We calculate the minimum direct gaps of 6 crystals that contain beryllium with revTPSS, using VASP, and collect the values in the table below. All calculations use structures relaxed beforehand with PBEsol. Unlike the other columns, the mean atomic mass requires no calculation beyond the formula.

| crystal | mean atomic mass (u) | minimum direct gap (eV) |
|---|---|---|
| ZnBe3Cd2Te3Se3 (P31m) | 78 | 1.590 |
| ZnBe3Se4 (P3m1) | 51 | 3.022 |
| ZnBeS2 (P6_3mc) | 35 | 3.429 |
| KBe2BO3F2 (R-3c) | 17 | 6.572 |
| KBe2BO3F2 (R32) | 17 | 6.588 |
| BeO (wurtzite) | 13 | 7.530 |

The minimum direct gap ranges from 1.590 eV for ZnBe3Cd2Te3Se3 to 7.530 eV for BeO. Where the minimum direct gap is larger, the mean atomic mass is mostly lower. For the 3 crystals that contain oxygen, the mean minimum direct gap comes to 6.897 eV. The remaining crystals average 2.680 eV.